Table of distance to the site's neighbours and density of states near the Fermi level for manganese-doped crystals

Below are calculated distance to the site's neighbours and density of states near the Fermi level for 17 manganese-doped crystals. Method: PBEsol, program: unnamed code.

| crystal | crystal structure | defect | mean distance to neighbours (Å) | DOS within 0.4 eV of the Fermi level (states/eV per atom) |
|---|---|---|---|---|
| CrWSi4 | C2/m | Mn-doped, cell of 36 atoms | 2.5291 | 0.20 |
| CuAsS | Pnma | Mn-doped, cell of 24 atoms | 2.3261 | 0.22 |
| Al5Mo | P6_322 | Mn-doped, cell of 36 atoms | 2.7385 | 0.22 |
| Pt2Si | I4/mmm | Mn-doped, cell of 24 atoms | 2.6326 | 0.31 |
| VWN2 | Imm2 | Mn-doped, cell of 32 atoms | 2.1721 | 0.44 |
| AlCo2Si2 | P-3m1 | Mn-doped, cell of 30 atoms | 2.4555 | 0.45 |
| Al4Ni3Rh | P4/mmm | Mn-doped, cell of 32 atoms | 2.4613 | 0.49 |
| W | bcc | Mn-doped, cell of 32 atoms | 2.7083 | 0.52 |
| FeGe2 | I4/mcm | Mn-doped, cell of 24 atoms | 2.4942 | 0.53 |
| Mo2C | P-31m | Mn-doped, cell of 27 atoms | 2.0034 | 0.66 |
| Cr23C6 | Fm-3m | Mn-doped, cell of 29 atoms | 2.0503 | 0.86 |
| CrP | Pnma | Mn-doped, cell of 32 atoms | 2.3089 | 0.88 |
| FeCoPt2 | P4/mmm | Mn-doped, cell of 32 atoms | 2.6686 | 0.89 |
| ThNi | Pnma | Mn-doped, cell of 32 atoms | 2.8601 | 0.94 |
| VRh | P4/mmm | Mn-doped, cell of 32 atoms | 2.5932 | 1.02 |
| LaNi5 | P6/mmm | Mn-doped, cell of 36 atoms | 2.4335 | 1.06 |
| Ti | P6/mmm | Mn-doped, cell of 36 atoms | 2.7748 | 1.20 |

Of all the crystals here, Mn-doped CrWSi4 has the lowest density of states near the Fermi level, 0.20 states/eV per atom, and Mn-doped Ti the highest, 1.20 states/eV per atom. Within this table, knowing the density of states near the Fermi level doesn't help much in guessing the distance to the site's neighbours. Averaged over the 3 crystals that contain silicon, the density of states near the Fermi level is 0.32 states/eV per atom. For the rest it is 0.71 states/eV per atom.